**Substitution energy and change in volume per atom in point defects in crystals that contain nitrogen**

Below you find the substitution energy and change in volume per atom of 15 point defects in crystals that contain nitrogen. None of these values were measured. They were calculated with LDA in Quantum ESPRESSO.

```
crystal     crystal structure                                                                 defect  substitution energy (eV)  change in volume (%)
ScAlN2                   R-3m     Pb-doped, +2% biaxial strain in the (0001) plane, cell of 32 atoms                      8.05                  1.22
AlN                  wurtzite                                             As-doped, cell of 36 atoms                      5.73                  4.75
GaInN2                   P3m1  Si-doped, +0.75% biaxial strain in the (0001) plane, cell of 36 atoms                      5.07                  2.72
ScAlInN3                 P3m1                                              C-doped, cell of 24 atoms                      4.44                  1.07
Sc2AlInN4                P2/m    Mn-doped, −0.5% biaxial strain in the (001) plane, cell of 32 atoms                      4.03                 -1.15
Si3Ge3N8                   Pm                                              S-doped, cell of 28 atoms                      3.80                  0.55
Ta2CN                    Pmma                                              H-doped, cell of 32 atoms                      3.71                  0.18
Sc3InN4                  Cmmm                                             Hg-doped, cell of 32 atoms                      3.22                  0.67
Sc2Al2InN5                R3m                                             Co-doped, cell of 40 atoms                      3.14                 -0.74
HfN                 rock salt                                             Ta-doped, cell of 32 atoms                      1.69                 -0.53
Nb4CN3                   Cmm2                                              H-doped, cell of 32 atoms                      1.67                 -0.17
ZrTiN2                   R-3m                                             Nb-doped, cell of 28 atoms                      1.26                 -0.87
YScN2                    P3m1                                             Zr-doped, cell of 36 atoms                     -0.89                 -1.09
GaN                    Cmc2_1  Al-doped, +1.2% biaxial strain in the (11-20) plane, cell of 32 atoms                     -1.80                 -0.21
YSc2N3                 I4/mmm                                              O-doped, cell of 30 atoms                     -3.33                 -0.38
```

There is a tendency in the table. Crystals with a larger change in volume per atom generally show a higher substitution energy. It holds for most crystals, but not necessarily for all. Take H-doped Nb4CN3 and Mn-doped Sc2AlInN4 as a counterexample. Their change in volume per atom values are -0.17 % and -1.15 %. Their substitution energy values are 1.67 eV and 4.03 eV. So H-doped Nb4CN3 has the larger change in volume per atom, but its substitution energy is lower. Now split the table into two groups. 5 crystals contain aluminium. Their mean substitution energy is 5.08 eV. The remaining crystals have a mean substitution energy of 1.44 eV. The substitution energy is highest for Pb-doped ScAlN2. Its value is 8.05 eV. The substitution energy is lowest for O-doped YSc2N3. Its value is -3.33 eV. The defects are neutral. Their energies refer to exchanging atoms with the pure elements.